**Crystals that contain gallium: calculated formation energy, band gap and volume per atom**

The following table gives calculated values for the formation energy, band gap and volume per atom of 9 crystals that contain gallium. The calculations were carried out in Quantum ESPRESSO with PBE.

| crystal | structure | formation energy (eV/atom) | band gap (eV) | volume per atom (Å³) |
|---|---|---|---|---|
| Ga3InSb2As2 | Amm2 | -0.191 | 0.00 | 28.30 |
| Al5GaP6 | Pmm2 | -0.600 | 1.62 | 20.88 |
| GaCu2Ag4Si | R-3m | 0.123 | 0.00 | 15.69 |
| GaMo3 | Cmmm | 0.013 | 0.00 | 15.65 |
| YSc4Ga2InN8 | C222 | -1.044 | 1.17 | 11.80 |
| Sc3GaN4 | Cmmm | -1.410 | 0.55 | 11.12 |
| Sc2GaN3 | Immm | -1.229 | 0.90 | 10.98 |
| GaFe3N | Pm-3m | -0.164 | 0.00 | 10.90 |
| GaB2PN2 | P3m1 | -0.347 | 0.79 | 9.93 |

There is a general tendency for the formation energy to be lower where the band gap is larger. The tendency does not hold for every pair. Compare Al5GaP6 and Sc3GaN4: Al5GaP6 has the larger band gap (1.62 eV against 0.55 eV), while its formation energy is higher (-0.600 eV/atom against -1.410 eV/atom).